### Survey of density and minimum direct gap across crystals of space group I-42m

For each of 11 crystals of space group I-42m, the density and minimum direct gap given in the table were obtained from PBE calculations carried out with the unnamed plane-wave code.

```
crystal,density (g/cm³),minimum direct gap (eV)
ZnAg2SnS4,4.654,0.184
Zr3HfSe8,6.151,0.739
ZrHf2SnSe8,6.762,0.744
VAg3O4,5.776,0.840
Zr3HfS8,4.684,1.147
YAl2BiO6,6.969,2.704
YScAl2O6,4.736,3.037
SrZr2PbO6,6.657,3.404
LuYAl2O6,6.733,3.855
Zr3HfO8,6.976,4.238
ZnBe3O4,3.987,4.311
```

Of all entries, ZnBe3O4 has the largest minimum direct gap and ZnAg2SnS4 the smallest minimum direct gap, at 4.311 eV and 0.184 eV respectively. Within this set, the minimum direct gap offers no reliable guide to the density. For Zr3HfO8 the minimum direct gap is 4.238 eV, for ZnBe3O4 it is 4.311 eV, practically the same. Their density, however, is 6.976 g/cm³ and 3.987 g/cm³ respectively.